**Elastic constant C12, transverse speed of sound and elastic constant C33 of crystals that contain nitrogen**

Below are 11 crystals that contain nitrogen with their elastic constant C12, transverse speed of sound and elastic constant C33. The values come from calculations with LDA, run in CP2K. The column for mean atomic mass follows directly from each formula.

```
crystal	structure	mean atomic mass (u)	C12 (GPa)	transverse speed of sound (km/s)	C33 (GPa)
GaInN2	P3m1	53.1	113	3.34	327.8
Al3P2N	I-4m2	26.2	53	4.68	138.9
InAlN2	R-3m	42.5	141	4.50	491.7
Al2InP2N	I-4m2	40.8	66	3.48	115.8
B3PN2	I-4m2	15.2	48	8.85	590.1
InBN2	P-4m2	38.4	76	4.31	448.7
AlBN2	P3m1	16.5	154	6.81	660.3
Sc2InN3	P-3m1	41.1	121	4.67	402.7
InSbAsN	P3m1	81.4	81	1.91	139.8
AlGa2N3	I-4m2	34.7	56	4.66	284.8
ZnGeN2	R-3m	41.5	130	3.77	446.7
```

- Crystals with a higher mean atomic mass mostly have a lower transverse speed of sound.
- InAlN2 is an exception. Its mean atomic mass is higher than that of Al2InP2N (42.5 u against 40.8 u). But its transverse speed of sound is higher: 4.50 km/s against 3.48 km/s.
- Among the crystals, 3 contain boron. On average, their transverse speed of sound is 6.66 km/s. The remaining crystals average 3.88 km/s.